### Table of Fermi velocity and mean nearest-neighbour distance for crystals of two elements

This memo covers 14 crystals of two elements. For each one the table gives the Fermi velocity and mean nearest-neighbour distance, calculated with LDA in GPAW.

| crystal | mean Fermi velocity (×10⁵ m/s) | mean nearest-neighbour distance (Å) |
|---|---|---|
| SrMg (CsCl type) | 4.63 | 3.520 |
| LaCd (CsCl type) | 3.56 | 3.303 |
| LiSb (P4/mmm) | 13.40 | 3.049 |
| NbIr (Pmma) | 4.33 | 2.723 |
| AgMo (WC type) | 5.95 | 2.715 |
| AlW (Cmmm) | 7.36 | 2.666 |
| CuAu (P4/mmm) | 9.54 | 2.664 |
| MgSe2 (CdI2 type) | 4.12 | 2.643 |
| MnW3 (R-3m) | 4.72 | 2.641 |
| AlAs (NiAs type) | 6.80 | 2.605 |
| PtGe2 (fluorite) | 7.41 | 2.578 |
| Cu3Sn (P-6m2) | 7.78 | 2.497 |
| TiGe (P6_3/mmc) | 3.36 | 2.477 |
| VH (rock salt) | 3.19 | 1.936 |

I find the largest mean nearest-neighbour distance for SrMg, 3.520 Å, and the smallest mean nearest-neighbour distance for VH, 1.936 Å. Knowing the mean nearest-neighbour distance of a crystal in this set tells me little about its Fermi velocity. The mean nearest-neighbour distance of CuAu, 2.664 Å, is close to that of MnW3, 2.641 Å. Their Fermi velocities are not close: 9.54 ×10⁵ m/s for CuAu and 4.72 ×10⁵ m/s for MnW3.